# Longitudinal speed of sound, Poisson's ratio and transverse speed of sound of crystals that contain niobium

Here we look at 21 crystals that contain niobium. The table shows their longitudinal speed of sound, Poisson's ratio and transverse speed of sound. We calculated these values with PET-OMat-S, using UPET 0.3.1.

\begin{tabular}{lrrrr}
\hline
crystal & structure & longitudinal speed of sound (km/s) & Poisson's ratio & transverse speed of sound (km/s) \\
\hline
Nb6MoN7 & R-3m & 6.486 & 0.3982 & 2.667 \\
NbV2Zn & Ama2 & 5.180 & 0.3861 & 2.232 \\
ZrNb2Mo3N6 & P3m1 & 6.514 & 0.3859 & 2.808 \\
Ti2NbVO8 & C222 & 7.427 & 0.3837 & 3.227 \\
NbN & rock salt & 6.708 & 0.3813 & 2.938 \\
Ta2NbRu3 & P4/mmm & 4.957 & 0.3552 & 2.349 \\
TiTaNb2O8 & Cm & 6.467 & 0.3548 & 3.068 \\
Sc2TiNbAg4 & Pmm2 & 4.317 & 0.3457 & 2.096 \\
TiNbRu2 & P4/mmm & 5.911 & 0.3343 & 2.949 \\
Ta4NbCrC4 & C2/m & 5.870 & 0.2693 & 3.299 \\
Hf2Nb2AlN5 & I4/mmm & 6.958 & 0.2687 & 3.913 \\
TaNb2AsP2 & Cm & 6.177 & 0.2644 & 3.496 \\
Ta2NbC3 & I4/mmm & 6.688 & 0.2581 & 3.819 \\
Nb4GeC3 & P6\_3/mmc & 7.357 & 0.2558 & 4.214 \\
Cs4NbBiBr12 & R-3m & 1.424 & 0.2539 & 0.818 \\
Hf2TaNbWC5 & Cm & 6.395 & 0.2415 & 3.733 \\
TiNb2CN2 & Amm2 & 8.364 & 0.2409 & 4.886 \\
Ta2Nb2CN3 & P3m1 & 7.188 & 0.2401 & 4.204 \\
TaNbN2 & Imm2 & 7.370 & 0.2330 & 4.348 \\
TiTa2Nb2N5 & P-6m2 & 7.555 & 0.2279 & 4.485 \\
TiNbSi3Ge & C2 & 7.236 & 0.2082 & 4.393 \\
\hline
\end{tabular}

There is a tendency in the table. Crystals with a higher longitudinal speed of sound generally show a higher transverse speed of sound. It holds for most crystals, but not necessarily for all. Be careful with this trend. For Nb6MoN7, the longitudinal speed of sound is 6.486 km/s and the transverse speed of sound is 2.667 km/s. For Ta4NbCrC4, the longitudinal speed of sound is 5.870 km/s and the transverse speed of sound is 3.299 km/s. Here the higher longitudinal speed of sound comes with a transverse speed of sound that is lower.

One caution applies here. Some of these crystals exist only on paper. Calculations of this kind do not tell us whether all of them can be made.